Calculated band gaps of crystals of space group P3m1 that contain selenium

Calculations with LDA, run in Quantum ESPRESSO, provide the band gaps of the 9 crystals of space group P3m1 that contain selenium below. The calculations use crystal structures relaxed beforehand with another method, PBEsol. The calculations do not produce the mean atomic mass. The formula alone determines it.

<table>
<tr><th>crystal</th><th>mean atomic mass (u)</th><th>band gap (eV)</th></tr>
<tr><td>Zn5CdSe6</td><td>76.09</td><td>0.690</td></tr>
<tr><td>Zn6Te5Se</td><td>92.44</td><td>0.619</td></tr>
<tr><td>ZnCdTeSe</td><td>96.09</td><td>0.512</td></tr>
<tr><td>BaTiSe3</td><td>84.42</td><td>0.468</td></tr>
<tr><td>Cd6Te5Se</td><td>115.95</td><td>0.249</td></tr>
<tr><td>HgCdSe2</td><td>117.74</td><td>0.000</td></tr>
<tr><td>AuSbSe2</td><td>119.17</td><td>0.000</td></tr>
<tr><td>Hg6Te5Se</td><td>160.04</td><td>0.000</td></tr>
<tr><td>MgHgTeSe</td><td>107.87</td><td>0.000</td></tr>
</table>

The band gap drops steadily along Zn6Te5Se 0.619 eV, Cd6Te5Se 0.249 eV, Hg6Te5Se 0.000 eV, where a single element descends its group. As a rule, the mean atomic mass is lower where the band gap is larger, with some exceptions. Compared with BaTiSe3, Zn6Te5Se has a larger band gap (0.619 eV against 0.468 eV) and still a mean atomic mass that is higher (92.44 u against 84.42 u). The mean band gap is 0.607 eV for the 3 crystals that contain zinc and 0.120 eV for all other entries.